Computed values of density, elastic constant C13 and formation energy for crystals of two elements

In the following table I have gathered the density, elastic constant C13 and formation energy of 8 crystals of two elements, which were obtained from r2SCAN calculations carried out in VASP.

| crystal | density (g/cm³) | C13 (GPa) | formation energy (eV/atom) |
|---|---|---|---|
| TaN (WC type) | 14.96 | 152 | -1.351 |
| LaIn3 (Cu3Au type) | 7.40 | 35 | -0.598 |
| PtSb (NiAs type) | 12.60 | 100 | -0.441 |
| SiC (wurtzite) | 3.22 | 47 | -0.357 |
| MnNi (CsCl type) | 7.59 | 145 | -0.310 |
| Hf2Co (I4/mcm) | 13.02 | 77 | -0.235 |
| AuPb (NiAs type) | 13.13 | 55 | -0.118 |
| Si5Pb (P3m1) | 4.21 | 35 | 0.232 |

In most cases, the crystals with a higher density are also the ones whose elastic constant C13 is higher, so the two properties tend to rise together. AuPb does not follow this trend, however: its density is higher than that of MnNi (13.13 g/cm³ against 7.59 g/cm³), yet its elastic constant C13, 55 GPa, is lower than the 145 GPa of MnNi.